# Crystals that contain phosphorus: computed densities of states near the Fermi level

Below are 7 crystals that contain phosphorus with their densities of states near the Fermi level. The values were calculated with LDA, using GPAW 26.7.0. Before these calculations, the structures were relaxed with PBEsol, a different method. Unlike the other columns, the mean atomic mass follows directly from the formula.

| crystal | DOS within 0.2 eV of the Fermi level (states/eV per atom) | mean atomic mass (u) |
|---|---|---|
| CaFe2P2 (I4/mmm) | 0.403 | 43 |
| B4PN3 (P3m1) | 0.064 | 15 |
| RuP (Pnma) | 0.529 | 66 |
| LaRu2P2 (I4/mmm) | 0.502 | 81 |
| BaFe2P2 (I4/mmm) | 0.495 | 62 |
| Co2PBr (P-6m2) | 0.538 | 57 |
| SrFe2P2 (I4/mmm) | 0.470 | 52 |

There is a tendency for the density of states near the Fermi level to be higher in crystals whose mean atomic mass is higher. Compare LaRu2P2 with Co2PBr: mean atomic mass 81 u against 57 u, density of states near the Fermi level 0.502 states/eV per atom against 0.538 states/eV per atom. The mean atomic mass of LaRu2P2 is higher, and still its density of states near the Fermi level is lower.

Down one group, with the rest of the formula fixed, the density of states near the Fermi level rises at each step: CaFe2P2 0.403 states/eV per atom, SrFe2P2 0.470 states/eV per atom, BaFe2P2 0.495 states/eV per atom. Co2PBr has the highest density of states near the Fermi level in the table (0.538 states/eV per atom). The lowest density of states near the Fermi level belongs to B4PN3 (0.064 states/eV per atom).